For 10 crystals of two elements, the band gaps were calculated with WC in Elk. The values are collected in the following table. All calculations start from structures relaxed beforehand with PBE+D3(BJ). Unlike the other columns, the mean atomic mass is obtained from the formula rather than from the calculations. Band gaps calculated with WC are usually smaller than measured ones.

| crystal | band gap (eV) | mean atomic mass (u) |
|---|---|---|
| MgCl2 (R-3m) | 5.461 | 31.7 |
| PtTe2 (CdI2 type) | 0.000 | 150.1 |
| RhTe2 (CdI2 type) | 0.000 | 119.4 |
| TiS2 (CdI2 type) | 0.000 | 37.3 |
| HfS2 (P6_3mc) | 0.863 | 80.9 |
| HfS2 (CdI2 type) | 0.748 | 80.9 |
| HfTe2 (CdI2 type) | 0.000 | 144.6 |
| SnS2 (P6_3mc) | 0.965 | 60.9 |
| ZrTe2 (CdI2 type) | 0.000 | 115.5 |
| BeCl2 (CdI2 type) | 5.723 | 26.6 |

The table shows a tendency for the mean atomic mass to be lower in crystals whose band gap is larger. One counterexample is HfS2 (P6_3mc), whose band gap of 0.863 eV is larger than that of TiS2 (0.000 eV). Its mean atomic mass of 80.9 u is nevertheless higher than the 37.3 u found for TiS2. Of the crystals in the table, 4 contain tellurium. Their mean band gap is 0.000 eV, against 2.293 eV for the others.